**Table of mean nearest-neighbour distance, density and band gap for crystals that contain aluminium**

The mean nearest-neighbour distance, density and band gap shown for these 10 crystals that contain aluminium come from PBE+D3(BJ) calculations run in GPAW 26.7.0. No calculation is needed for the mean atomic mass, which the formula fixes.

| crystal | structure | mean nearest-neighbour distance (Å) | density (g/cm³) | band gap (eV) | mean atomic mass (u) |
|---|---|---|---|---|---|
| AlAuSeS | P3m1 | 2.34 | 6.0 | 0.0 | 83.7 |
| AlGa2InS6 | Cm | 2.33 | 3.9 | 1.0 | 47.4 |
| LiAlI4 | I4_1md | 2.56 | 4.1 | 1.2 | 90.3 |
| Al2Ga5InS8 | P3m1 | 2.37 | 3.6 | 1.2 | 48.4 |
| AlGaCO | P3m1 | 1.96 | 4.3 | 0.0 | 31.2 |
| AlInP2 | Pmn2_1 | 2.40 | 3.7 | 1.4 | 50.9 |
| Al2GaIn9Se12 | P31m | 2.60 | 5.2 | 0.6 | 87.7 |
| NbAlTe4 | P2/m | 2.76 | 6.6 | 0.0 | 105.0 |
| AlAg | P4/mmm | 2.82 | 6.9 | 0.0 | 67.4 |
| Al4SeS3 | P-3m1 | 2.35 | 2.7 | 1.3 | 35.4 |

The 4 crystals that contain indium have a mean band gap of 1.1 eV. The others average 0.4 eV. Where the band gap is larger, the density is usually lower. LiAlI4 runs against this: its band gap is larger than that of AlGa2InS6 (1.2 eV against 1.0 eV), yet its density is higher (4.1 g/cm³ against 3.9 g/cm³). With PBE+D3(BJ), calculated band gaps tend to fall short of measured ones.